We calculated the maximum atomic spin moments for 14 crystals that contain tantalum, using RPBE in GPAW 26.7.0, and collected the results in the table that follows. The starting point is a set of structures relaxed with PBE, a different method from the one behind these results. Keep in mind that the mean atomic mass is fixed by the formula and isn't calculated. These calculations don't tell us whether all of these crystals can actually be made, and some of them exist only on paper.

| crystal | mean atomic mass (u) | max. spin moment of an atom (μB) |
|---|---|---|
| TaRu3N4 (P-3m1) | 67.52 | 0.00 |
| Ba2TaFeO6 (P4/mmm) | 60.74 | 3.56 |
| TaOsSb2O8 (I-4) | 61.89 | 0.41 |
| TaMoSb2O8 (I-4) | 54.03 | 0.69 |
| TaReSb2O8 (I-4) | 61.56 | 0.64 |
| Ti5TaC4 (P3m1) | 46.83 | 0.21 |
| TaFeGe2O6 (Fm-3m) | 47.80 | 0.91 |
| Ba2TaRuO6 (P4/mmm) | 65.27 | 0.76 |
| TaFePb2O6 (Fm-3m) | 74.72 | 4.01 |
| Hf3Ti2Ta3 (Pmmm) | 146.76 | 0.55 |
| Hf2Ta3CrC6 (Cm) | 85.32 | 2.05 |
| Ta5CrC6 (Cmmm) | 85.73 | 2.04 |
| TaFeGePbO6 (F-43m) | 61.26 | 3.95 |
| TaVSe5 (I4mm) | 89.54 | 0.90 |

Sorting by maximum atomic spin moment leaves the mean atomic masses scattered, so for this set there is no clear link between them. The maximum atomic spin moment of TaFeGe2O6 is 0.91 μB and that of TaVSe5 is 0.90 μB, about the same. Their mean atomic masses, though, come out quite different: 47.80 u and 89.54 u. Of the crystals here, 4 contain iron. Their mean maximum atomic spin moment is 3.11 μB, against 0.82 μB for the others.